Here are 8 crystals of space group Imm2. Their density, mean nearest-neighbour distance, band gap and density of states near the Fermi level were calculated with optB88-vdW in CP2K.

| crystal | density (g/cm³) | mean nearest-neighbour distance (Å) | band gap (eV) | DOS within 0.2 eV of the Fermi level (states/eV per atom) |
|---|---|---|---|---|
| NiCuRu | 9.93 | 2.5714 | 0.000 | 1.574 |
| Ti2WMoCN | 8.77 | 2.0539 | 0.000 | 0.820 |
| TiTaVGe3 | 7.92 | 2.5620 | 0.000 | 0.860 |
| Zr2NbCN2 | 7.23 | 2.2628 | 0.000 | 0.342 |
| ScB3N4 | 2.58 | 1.5269 | 0.000 | 0.164 |
| SiC | 3.05 | 1.8439 | 0.000 | 0.197 |
| Ti2NbCN2 | 6.16 | 2.1326 | 0.000 | 0.388 |
| Hf2NbCN2 | 11.63 | 2.2387 | 0.000 | 0.314 |

- The mean nearest-neighbour distance and the density of states near the Fermi level tend to move together: larger mean nearest-neighbour distance, higher density of states near the Fermi level.
- Compare Zr2NbCN2 and Ti2WMoCN: the mean nearest-neighbour distance of Zr2NbCN2 is larger (2.2628 Å against 2.0539 Å), while its density of states near the Fermi level is lower (0.342 states/eV per atom against 0.820 states/eV per atom).
- The mean nearest-neighbour distance ranges from 1.5269 Å for ScB3N4 to 2.5714 Å for NiCuRu.